Table of density, band gap and mean nearest-neighbour distance: crystals that contain silicon

This table holds calculated density, band gap and mean nearest-neighbour distance for 15 crystals that contain silicon. The method was r2SCAN+D3(BJ)-ATM, and the program was the unnamed code.

```
crystal        structure  density (g/cm³)  band gap (eV)  mean nearest-neighbour distance (Å)
TiSiN2O             P2_1             2.87          2.891                                1.707
ThSiO4          I4_1/amd             6.69          5.634                                1.758
SiGe5N8               Pm             5.01          3.129                                1.800
Si3SnO8             Cmmm             5.23          4.416                                1.801
ZnSiN2             P-6m2             4.42          0.000                                1.801
Si2GeN4             Imma             5.02          2.509                                1.819
ZrSiO4           P-42_1m             5.01          3.248                                1.828
MgSiO3              Cmcm             4.13          6.119                                1.840
SiGeSn2O8           Imm2             6.28          2.618                                1.853
TiSiC2               R3m             3.57          1.554                                1.925
RuSi               P2_13             8.31          0.292                                2.375
SiGe4Sn             P3m1             5.04          0.000                                2.454
ThCu2Si2          I4/mmm             8.43          0.000                                2.537
TiNbSi3Ge           C222             5.67          0.000                                2.555
ZrTi2NbSi6Ge2       C222             5.46          0.000                                2.579
```

Crystals with a larger band gap mostly have a smaller mean nearest-neighbour distance. MgSiO3 and TiSiN2O go against this tendency. The band gap of MgSiO3 is 6.119 eV and that of TiSiN2O is 2.891 eV, but the mean nearest-neighbour distance of MgSiO3, 1.840 Å, is larger than that of TiSiN2O, 1.707 Å. The largest mean nearest-neighbour distance is that of ZrTi2NbSi6Ge2, at 2.579 Å, and the smallest is that of TiSiN2O, at 1.707 Å.